# Table of layer spacing, ionisation energy, band gap and electron affinity for sheets that contain zirconium

This table gives the layer spacing, ionisation energy, band gap and electron affinity of 6 sheets that contain zirconium, as obtained from PBE+D3(BJ) calculations carried out in GPAW.

| crystal | form | layer spacing (Å) | ionisation energy (eV) | band gap (eV) | electron affinity (eV) |
|---|---|---|---|---|---|
| ZrHf2Se6 | 2 layers | 6.080 | 5.45 | 0.3 | 5.1 |
| Zr2Se3S | 2 layers | 5.997 | 5.63 | 0.3 | 5.3 |
| ZrTi2SnS8 | 2 layers | 5.723 | 6.20 | 0.3 | 5.9 |
| ZrBrN | turned 180°, Br over Br | 10.210 | 6.20 | 1.6 | 4.6 |
| ZrS2 | turned 180°, S over a deeper S | 5.817 | 6.35 | 1.0 | 5.3 |
| ZrP2H2O6 | 2 layers | 5.466 | 6.54 | 4.3 | 2.2 |

Averaged over the 3 crystals that contain sulfur, the band gap is 0.5 eV. For the others, the mean is 2.1 eV. In most cases, a larger band gap goes together with a higher ionisation energy. The trend does not hold for ZrBrN and ZrS2. Although ZrBrN has the larger band gap of the two (1.6 eV against 1.0 eV), its ionisation energy is lower than that of ZrS2 (6.20 eV against 6.35 eV).